### Computed volume per atom and density for crystals of space group P4/mmm

For 8 crystals of space group P4/mmm, the volume per atom and density come from calculations with PBE in VASP. The table collects them. The mean atomic mass comes from the formula, not from the calculations. With PBE, volumes tend to be slightly too large. This makes the densities slightly too low.

```
crystal,volume per atom (Å³),density (g/cm³),mean atomic mass (u)
RuSb3,22.68,8.5,116.59
NaNb3,18.74,6.7,75.43
AlIn2N3,14.54,5.7,49.77
CsTl,50.44,5.6,168.64
Ti2Ga3,23.97,4.2,60.98
ZrSi2,20.19,4.0,49.13
Mg3Te2,44.17,2.5,65.62
MgH,14.08,1.5,12.66
```

The mean atomic mass and the volume per atom tend to rise together. A higher mean atomic mass usually comes with a larger volume per atom. RuSb3 and Mg3Te2 go against this. RuSb3 has a higher mean atomic mass (116.59 u against 65.62 u), yet its volume per atom is smaller (22.68 Å³ against 44.17 Å³). Likewise, NaNb3 and Ti2Ga3 run against the tendency. For NaNb3, the mean atomic mass is 75.43 u and the volume per atom is 18.74 Å³. For Ti2Ga3, the values are 60.98 u and 23.97 Å³. So NaNb3 has the higher mean atomic mass but the smaller volume per atom. The volume per atom ranges from 14.08 Å³ for MgH to 50.44 Å³ for CsTl.